The table below lists the density of states near the Fermi level and mean nearest-neighbour distance of 10 films that contain silver. All values were calculated with PBEsol in VASP 6.6.1.

```json
[
  {"crystal": "Ag2AuO6(001)", "crystal structure": "–", "film": "7 Å, Ag at the surface", "DOS within 0.2 eV of the Fermi level (states/eV per atom)": 1.47, "mean nearest-neighbour distance (Å)": 2.07},
  {"crystal": "CoAg(10-10)", "crystal structure": "R-3m", "film": "6.2 Å", "DOS within 0.2 eV of the Fermi level (states/eV per atom)": 1.14, "mean nearest-neighbour distance (Å)": 2.48},
  {"crystal": "BaGaAg2(11-20)", "crystal structure": "R-3m", "film": "9.1 Å", "DOS within 0.2 eV of the Fermi level (states/eV per atom)": 0.74, "mean nearest-neighbour distance (Å)": 2.83},
  {"crystal": "ScAlCdAg(110)", "crystal structure": "F-43m", "film": "4.7 Å", "DOS within 0.2 eV of the Fermi level (states/eV per atom)": 0.74, "mean nearest-neighbour distance (Å)": 2.86},
  {"crystal": "Ni3Ag2Sn2(001)", "crystal structure": "C2/m", "film": "14.9 Å", "DOS within 0.2 eV of the Fermi level (states/eV per atom)": 0.65, "mean nearest-neighbour distance (Å)": 2.52},
  {"crystal": "AlCuAg(100)", "crystal structure": "C2/m", "film": "19.7 Å", "DOS within 0.2 eV of the Fermi level (states/eV per atom)": 0.31, "mean nearest-neighbour distance (Å)": 2.63},
  {"crystal": "AlAg4(10-11)", "crystal structure": "R-3m", "film": "5.0 Å", "DOS within 0.2 eV of the Fermi level (states/eV per atom)": 0.31, "mean nearest-neighbour distance (Å)": 2.68},
  {"crystal": "AlAg(11-20)", "crystal structure": "WC type", "film": "7.3 Å", "DOS within 0.2 eV of the Fermi level (states/eV per atom)": 0.31, "mean nearest-neighbour distance (Å)": 2.68},
  {"crystal": "CuAg(11-20)", "crystal structure": "R-3m", "film": "9.6 Å", "DOS within 0.2 eV of the Fermi level (states/eV per atom)": 0.30, "mean nearest-neighbour distance (Å)": 2.59},
  {"crystal": "CuAg2(0001)", "crystal structure": "–", "film": "13 Å, Ag at the surface", "DOS within 0.2 eV of the Fermi level (states/eV per atom)": 0.28, "mean nearest-neighbour distance (Å)": 2.66}
]
```

No clear trend links the mean nearest-neighbour distance to the density of states near the Fermi level here.